## Mean nearest-neighbour distance and layer spacing for a set of sheets that contain selenium

Listed here are 9 sheets that contain selenium together with their mean nearest-neighbour distance and layer spacing, each obtained from a PBE+D3 calculation in SIESTA.

```
crystal                          form  mean nearest-neighbour distance (Å)  layer spacing (Å)
Sn4Se3S5                     2 layers                                2.656               5.97
GaSe                         2 layers                                2.481               8.04
Ga2In2Se3S                   2 layers                                2.557               8.21
Sb2TeSeS                     2 layers                                2.900               9.58
Bi2Sb2Te3Se3                 2 layers                                2.942               9.87
BiSbTe2Se                    2 layers                                3.020               9.90
BiSb3Te3Se3                  2 layers                                2.918               9.99
Bi2Te2Se      turned 180°, Te over Te                                3.085              11.20
LiSbSe2                      2 layers                                2.721              11.83
```

The mean nearest-neighbour distance is largest for Bi2Te2Se and smallest for GaSe, with values of 3.085 Å and 2.481 Å. Crystals with a larger layer spacing mostly also have a larger mean nearest-neighbour distance. Not every pair follows the pattern. For LiSbSe2 and Bi2Sb2Te3Se3, the layer spacings are 11.83 Å and 9.87 Å, so LiSbSe2 has the larger layer spacing, yet the mean nearest-neighbour distances are 2.721 Å and 2.942 Å, and the mean nearest-neighbour distance of LiSbSe2 is the smaller one.